## Minimum optical phonon frequency, maximum zone-centre phonon frequency without LO shift and mean nearest-neighbour distance across a set of crystals that contain oxygen

For this exercise we calculated the minimum optical phonon frequency, maximum zone-centre phonon frequency without LO shift and mean nearest-neighbour distance of 9 crystals that contain oxygen with PET-OMat-S, using UPET, and collected the results in the table.

| crystal | structure | min. optical phonon at Γ (cm⁻¹) | max. phonon at Γ, no LO shift (cm⁻¹) | mean nearest-neighbour distance (Å) |
|---|---|---|---|---|
| Ni2PbAs2H2O10 | C2/m | 69.9 | 3422 | 1.62 |
| Hf3WO8 | Cmmm | -318.7 | 773 | 2.08 |
| ZrSnO4 | Cmmm | 53.6 | 720 | 2.10 |
| La2NbZnO6 | P4/mmm | -106.7 | 649 | 2.15 |
| LaTiBi2O6 | R3 | 66.3 | 630 | 2.13 |
| Co3TeO6 | R3 | 121.6 | 621 | 2.00 |
| CrCuSn2O6 | R3 | 89.5 | 590 | 2.05 |
| LiCo2O4 | Imma | 148.7 | 560 | 1.88 |
| Hf4In2BO | P-3m1 | 41.4 | 559 | 2.50 |

Of the crystals in the table, Hf4In2BO has the largest mean nearest-neighbour distance, 2.50 Å, and Ni2PbAs2H2O10 has the smallest, 1.62 Å. Compare the minimum optical phonon frequency with the mean nearest-neighbour distance: where the first is higher, the second is usually smaller. Compare LaTiBi2O6 with Hf3WO8. Although LaTiBi2O6 has the higher minimum optical phonon frequency of the two (66.3 cm⁻¹ against -318.7 cm⁻¹), its mean nearest-neighbour distance of 2.13 Å is larger than the 2.08 Å of Hf3WO8.

Negative values in the phonon table are how imaginary frequencies are written. If a structure has one, we conclude that it is not stable in this form.